### Worked example on point defects in crystals that contain cadmium: change in volume per atom and substitution energy

For this exercise, the change in volume per atom and substitution energy of 18 point defects in crystals that contain cadmium were calculated with SevenNet-l3i5, using SevenNet 0.13.0, and collected in the table below.

| crystal | crystal structure | defect | change in volume (%) | substitution energy (eV) |
|---|---|---|---|---|
| ZnCdTe2 | R3m | Sb-doped, cell of 28 atoms | 2.43 | 1.320 |
| CdTe | zinc blende | Pb-doped, cell of 32 atoms | 1.74 | 0.606 |
| Mg2ZnCdO4 | P3m1 | F-doped, cell of 32 atoms | 1.63 | −0.555 |
| Cd2HgSe3 | I-4m2 | Cl-doped, cell of 30 atoms | 0.57 | −0.519 |
| Cd3Hg2Te5 | R3m | In-doped, cell of 30 atoms | 0.42 | 0.289 |
| Cd3Se2S | P-3m1 | P-doped, cell of 24 atoms | 0.38 | 1.453 |
| GaCd2AgTe4 | I-42m | Ge-doped, cell of 32 atoms | 0.17 | 0.935 |
| Cd6SeS5 | P3m1 | In-doped, cell of 36 atoms | 0.03 | 0.005 |
| CdS | wurtzite | Ag-doped, cell of 36 atoms | −0.05 | 1.430 |
| Cd6Te2Se3S | P3m1 | Br-doped, cell of 36 atoms | −0.12 | −0.623 |
| Mg3Zn2CdO6 | P3m1 | N-doped, cell of 36 atoms | −0.22 | 3.984 |
| ZnCdSi2As4 | I-4 | Ag-doped, cell of 40 atoms | −0.54 | 0.705 |
| Zn2CdTe3 | P6_3mc | Cu-doped, cell of 36 atoms | −0.61 | 0.965 |
| Ti2CdPb | Pmmm | Al-doped, cell of 32 atoms | −0.68 | −0.893 |
| CdPbTe2 | R-3m | Sb-doped, cell of 28 atoms | −0.73 | 0.735 |
| Mg2Cd3Te5 | R3m | Al-doped, cell of 30 atoms | −1.31 | 0.202 |
| Cd5Te4S | R3m | P-doped, cell of 30 atoms | −1.81 | 0.915 |
| Cd3HgTe4 | R3m | P-doped, cell of 32 atoms | −1.82 | 0.940 |

Of all entries, Sb-doped ZnCdTe2 had the largest change in volume per atom (2.43 %) and P-doped Cd3HgTe4 the smallest change in volume per atom (−1.82 %). We found no clear connection between change in volume per atom and substitution energy among these crystals. The defects were neutral, and their energies were for atoms exchanged with the pure elements.